Density and lattice parameter a for crystals of space group I4mm that contain oxygen

11 crystals of space group I4mm that contain oxygen, each with its density and lattice parameter a. The numbers come from my LDA calculations in the unnamed plane-wave code.

```
crystal    density (g/cm³)  a (Å)
YBiTeO2                8.1  3.888
InBiSeO2               8.6  3.734
SrGdCuO4               7.5  3.719
BaHf2PbO6              9.5  5.801
InBiTeO2               8.8  3.809
GaBiTeO2               8.7  3.685
SrEuCuO4               7.3  3.740
InBiSO2                8.1  3.691
AlBiTeO2               7.6  3.707
K2TaNbO6               6.0  5.587
SrLaCuO4               6.7  3.783
```

Sorting by density gives no clear order in the lattice parameter a. Along the group series InBiSO2 3.691 Å, InBiSeO2 3.734 Å, InBiTeO2 3.809 Å, the lattice parameter a grows without a break.